In this example, VASP 6.6.1 and HSE06 were used to calculate the ionisation energy, minimum direct gap and electron affinity for 15 films that contain oxygen, and the results are collected in the table below. These calculations start from structures that had already been relaxed with PBE.

```
crystal           crystal structure                    film  ionisation energy (eV)  minimum direct gap (eV)  electron affinity (eV)
MgCd2O3(11-20)                 P3m1                   3.5 Å                    6.51                      3.1                   3.442
Mg2ZnCdO4(11-20)                R3m                   6.2 Å                    6.23                      2.5                   3.726
ZrHfO4(100)                   I-4m2                   6.0 Å                    7.55                      5.5                   2.317
AlHO2(110)                     Pnma                   4.1 Å                    7.83                      5.6                   2.212
HfTiO4(010)                  P2_1/m                   5.5 Å                    8.50                      5.3                   3.194
HfO2(101)                  P4_2/nmc                  11.9 Å                    7.87                      6.0                   2.011
Cu2O(111)                     Pn-3m                   7.4 Å                    5.79                      1.9                   3.910
LaBO3(010)                   P2_1/m                   5.1 Å                    7.63                      5.3                   2.384
GeSnO4(010)                    Cmmm                  10.0 Å                    8.31                      2.3                   6.109
YTaO4(100)                    I-4m2                   6.0 Å                    6.62                      3.2                   3.570
PbSb2O6(11-20)                P-31m                   5.4 Å                    7.96                      3.9                   4.046
ZrO2(100)                         –  9 Å, Zr at the surface                    6.03                      4.5                   1.722
PbAs2O6(11-20)                P-31m                   5.0 Å                    7.98                      5.0                   3.087
ZnO(11-20)                 wurtzite                   9.9 Å                    7.24                      2.8                   4.414
AlCuO2(11-20)              P6_3/mmc                   7.2 Å                    5.67                      2.9                   2.743
```

The largest electron affinity belongs to GeSnO4(010), at 6.109 eV. At the other end sits ZrO2(100), whose electron affinity of 1.722 eV is the smallest in the table. Next, compare minimum direct gap and electron affinity. In this table, a larger minimum direct gap usually goes along with a smaller electron affinity. Exceptions do occur, such as ZrHfO4(100) compared with ZrO2(100). With 5.5 eV against 4.5 eV, ZrHfO4(100) has the larger minimum direct gap, but its electron affinity (2.317 eV) is larger than that of ZrO2(100) (1.722 eV).